### Computed band gaps for crystals of space group R-3c that contain oxygen

The following table gives calculated values of band gaps for 8 crystals of space group R-3c that contain oxygen. The calculations were carried out in CP2K at the PBE level. The geometries entering the calculations had been obtained earlier by relaxation with LDA. The mean atomic mass listed for each crystal follows from its formula alone and does not come from the calculations.

| crystal | band gap (eV) | mean atomic mass (u) |
|---|---|---|
| Ti2O3 | 0.0 | 29 |
| YCoO3 | 0.4 | 39 |
| NbCuO3 | 0.3 | 41 |
| Sr3Mo2O9 | 2.7 | 43 |
| Sr3Te2O9 | 2.4 | 47 |
| LiBiO3 | 0.8 | 53 |
| Sr3W2O9 | 3.4 | 55 |
| TaAgO3 | 1.7 | 67 |

On the whole, the mean atomic mass is higher where the band gap is larger, even if not every pair of crystals follows this pattern. One pair that departs from this trend is Sr3Mo2O9 and LiBiO3. Although the band gap of Sr3Mo2O9 is larger (2.7 eV compared with 0.8 eV), its mean atomic mass of 43 u is lower than the 53 u found for LiBiO3. The band gap of Sr3W2O9, 3.4 eV, is the largest in the set, whereas that of Ti2O3, 0.0 eV, is the smallest.